### Table of basal-plane product of resistivity and mean free path, Fermi velocity and c-axis Drude plasma energy for crystals that contain zirconium

Below are 16 crystals that contain zirconium. Their basal-plane product of resistivity and mean free path, Fermi velocity and c-axis Drude plasma energy were computed at the PBE level with VASP.

| crystal | structure | basal-plane product of resistivity and mean free path (×10⁻¹⁶ Ω m²) | mean Fermi velocity (×10⁵ m/s) | c-axis Drude plasma energy (eV) |
|---|---|---|---|---|
| ZrRuN2 | P-6m2 | 8.5 | 2.7 | 2.14 |
| ZrCrN2 | P4/mmm | 9.2 | 5.5 | 5.43 |
| Zr2Zn | I4/mmm | 9.3 | 3.2 | 3.61 |
| ZrNbSi | P3m1 | 10.6 | 4.2 | 3.30 |
| ZrTaC2 | R-3m | 10.8 | 7.2 | 6.30 |
| ZrCd | P4/nmm | 11.6 | 4.0 | 4.34 |
| ZrMoSi2 | R-3m | 12.0 | 3.2 | 2.43 |
| ZrCrCN | R3m | 12.4 | 3.2 | 4.70 |
| ZrWSi | P3m1 | 12.7 | 3.8 | 3.06 |
| ZrTaSi2 | R-3m | 12.9 | 4.3 | 4.28 |
| ZrVC2 | R-3m | 13.1 | 3.9 | 4.98 |
| ZrWN | P3m1 | 13.9 | 6.1 | 5.22 |
| ZrTaGe2 | R-3m | 15.3 | 4.4 | 4.14 |
| ZrAl2 | P6/mmm | 21.7 | 6.2 | 6.58 |
| ZrNbCN | P3m1 | 31.0 | 4.7 | 4.37 |
| ZrHfGe2 | P4/mmm | 37.9 | 4.1 | 2.59 |

The highest Fermi velocity in the table belongs to ZrTaC2, at 7.2 ×10⁵ m/s. The lowest belongs to ZrRuN2, at 2.7 ×10⁵ m/s. The c-axis Drude plasma energy and the Fermi velocity go roughly hand in hand here. A higher c-axis Drude plasma energy generally comes with a higher Fermi velocity. ZrCrCN and ZrNbSi run against this tendency. Although ZrCrCN has the higher c-axis Drude plasma energy (4.70 eV, compared with 3.30 eV for ZrNbSi), its Fermi velocity of 3.2 ×10⁵ m/s is lower than the 4.2 ×10⁵ m/s of ZrNbSi. A group series is ZrTaC2 7.2 ×10⁵ m/s, ZrTaSi2 4.3 ×10⁵ m/s, ZrTaGe2 4.4 ×10⁵ m/s. Here one element moves down its group. The Fermi velocity, however, follows no steady trend.